Crystals of space group R-3c: density, lattice parameter c and mean nearest-neighbour distance

For 13 crystals of space group R-3c, density, lattice parameter c and mean nearest-neighbour distance were calculated with the unnamed plane-wave code at the r2SCAN+D3(BJ) level, and the results are collected below. Mean atomic masses were taken from the formulas, not from the calculations.

| crystal | density (g/cm³) | c (Å) | mean nearest-neighbour distance (Å) | mean atomic mass (u) |
|---|---|---|---|---|
| Al2O3 | 4.0 | 12.9567 | 1.8508 | 20 |
| LiOsO3 | 8.4 | 13.0114 | 1.9000 | 49 |
| ScAlO3 | 4.3 | 12.3925 | 1.9049 | 24 |
| AlInO3 | 6.4 | 12.7819 | 1.9346 | 38 |
| AlBiO3 | 8.9 | 12.9087 | 1.9976 | 57 |
| Rh2O3 | 8.0 | 13.8318 | 2.0286 | 51 |
| ScInO3 | 5.7 | 13.9819 | 2.0484 | 42 |
| LaGaO3 | 7.3 | 13.3070 | 2.0596 | 51 |
| Mg3N2 | 2.9 | 14.1789 | 2.0774 | 20 |
| Sr3LiSbO6 | 5.3 | 11.1468 | 2.1444 | 44 |
| Sr3LiTaO6 | 5.9 | 11.1207 | 2.1471 | 50 |
| Sr3LiNbO6 | 5.0 | 11.1128 | 2.1489 | 42 |
| Zr3O2 | 7.1 | 15.7962 | 2.2479 | 61 |

Here, mean atomic mass seems unrelated to lattice parameter c.

These calculations leave open whether all the crystals can be made, and some are known only on paper.